The table lists the mean nearest-neighbour distance and band gap of 14 crystals that contain sulfur, calculated with LDA in Quantum ESPRESSO.

```
crystal	structure	mean nearest-neighbour distance (Å)	band gap (eV)
LiBS2	I-42d	2.029	2.049
SrHfS3	P3m1	2.588	1.177
MoSeS	R3m	2.423	0.610
Cd3HgS4	P-43m	2.500	0.471
GeS2	Pa-3	2.422	0.000
KCu4S3	P4/mmm	2.394	0.000
Pb5Te2S3	I4/mmm	2.918	0.000
CdS	rock salt	2.673	0.000
InS	I4/mcm	2.660	0.000
ReSeS	R3m	2.416	0.000
ZnHgTeS	P3m1	2.426	0.000
ZrS	P4/nmm	2.575	0.000
ReWTe2S2	P-6m2	2.540	0.000
RbCu4S3	P4/mmm	2.406	0.000
```

There is no evident relation between band gap and mean nearest-neighbour distance in these data. The mean nearest-neighbour distance is largest for Pb5Te2S3 (2.918 Å) and smallest for LiBS2 (2.029 Å).